A look at ionisation energy, band gap and electron affinity in single layers

The table below lists the ionisation energy, band gap and electron affinity of 14 single layers, all calculated with PBE+D3 in VASP 6.6.1. These values rest on structures that had already been relaxed with a different method, PBE+D3(BJ).

```
crystal     ionisation energy (eV)  band gap (eV)  electron affinity (eV)
Bi4Te3S3                      5.45           0.49                    4.96
LiInI2Br2                     6.67           1.72                    4.96
Sb4Se3S3                      5.49           0.55                    4.95
Bi4BrCl3O4                    7.37           2.68                    4.69
Bi2Te3                        5.37           1.06                    4.31
Bi3SbTe6                      5.19           0.94                    4.25
InTe                          5.46           1.66                    3.80
GaTe                          5.32           1.52                    3.80
Tl2O                          4.74           0.97                    3.78
MgCdCl4                       7.90           4.24                    3.66
MgZnBr4                       7.12           3.52                    3.61
SnO                           5.42           3.03                    2.38
AlCl3                         7.89           5.53                    2.36
SrIF                          6.72           4.60                    2.12
```

AlCl3 tops the list for band gap with 5.53 eV, while Bi4Te3S3 comes last with 0.49 eV. As a rule, the band gap falls as the electron affinity rises in this table. Bi4BrCl3O4 and Tl2O go against this tendency. Bi4BrCl3O4 has the larger electron affinity (4.69 eV against 3.78 eV), yet its band gap is larger than that of Tl2O: 2.68 eV compared with 0.97 eV. Also at odds with the tendency are LiInI2Br2 and Bi3SbTe6. Of the two, LiInI2Br2 has the larger electron affinity, at 4.96 eV against 4.25 eV for Bi3SbTe6, and yet its band gap of 1.72 eV is larger than the 0.94 eV of Bi3SbTe6. SnO and AlCl3 have nearly the same electron affinity, 2.38 eV and 2.36 eV, but clearly different band gaps: 3.03 eV and 5.53 eV. The 3 crystals that contain chlorine have a mean band gap of 4.15 eV, the others one of 1.82 eV.